### Computed values of electron affinity and band gap for films that contain oxygen

The table below lists the electron affinity and band gap of 7 films that contain oxygen, all of which I calculated with LDA in GPAW. All structures were taken from an earlier relaxation with PBE.

\begin{tabular}{lrrrr}
\hline
crystal & crystal structure & film & electron affinity (eV) & band gap (eV) \\
\hline
SnO2(001) & rutile & 4.9 Å & 6.11 & 0.21 \\
TiO2(10-11) & P3\_121 & 3.9 Å & 5.15 & 2.47 \\
ZnO(10-10) & wurtzite & 5.7 Å & 4.99 & 1.28 \\
Ga2O3(0001) & R-3c & 9.1 Å & 4.65 & 2.56 \\
ZrO2(100) & P4\_2/mnm & 12.3 Å & 4.29 & 3.56 \\
SiGeO4(100) & P-42\_1m & 4.4 Å & 4.29 & 3.71 \\
BeO(100) & P4\_2/mnm & 9.3 Å & 0.41 & 6.55 \\
\hline
\end{tabular}

In general I found that a larger band gap goes together with a smaller electron affinity, but not in every case. For TiO2(10-11) and ZnO(10-10), the relation is reversed. The band gap of TiO2(10-11) is larger (2.47 eV against 1.28 eV), but its electron affinity is larger (5.15 eV against 4.99 eV).